We calculated the Debye temperature, density and bulk modulus of 13 crystals of space group R-3m with MACE-MPA-0, running MACE, and the values are set out in the table below.

```
crystal      elastic Debye temperature (K)  density (g/cm³)  bulk modulus (GPa)
Cu3AuO2                              104.8              8.1                88.8
LaTlTe2                              151.9              6.4                29.3
CaLi4ZnSn2                           200.0              3.9                27.2
NbSn3S8                              266.1              4.1                40.2
BaMgS2                               266.3              3.7                52.5
Co3Ru2Si10                           349.2              5.3               173.2
TiMo3                                414.3              8.8               248.7
ScGaCu2O4                            431.0              5.1               131.0
La4Hf3TiO14                          473.6              7.3               177.1
HfVO4                                515.6              8.1               260.2
LiTiO2                               599.7              3.8               110.5
MoSiN2                               664.3              6.8               305.1
Zr5C2N3                              699.2              6.9               258.1
```

The values of the bulk modulus spanned the range between CaLi4ZnSn2, with 27.2 GPa, and MoSiN2, with 305.1 GPa. The Debye temperature and the bulk modulus went largely together: a higher Debye temperature usually came with a higher bulk modulus. One exception was LiTiO2: its Debye temperature was higher than that of TiMo3 (599.7 K against 414.3 K), yet its bulk modulus, 110.5 GPa, was lower than the 248.7 GPa of TiMo3.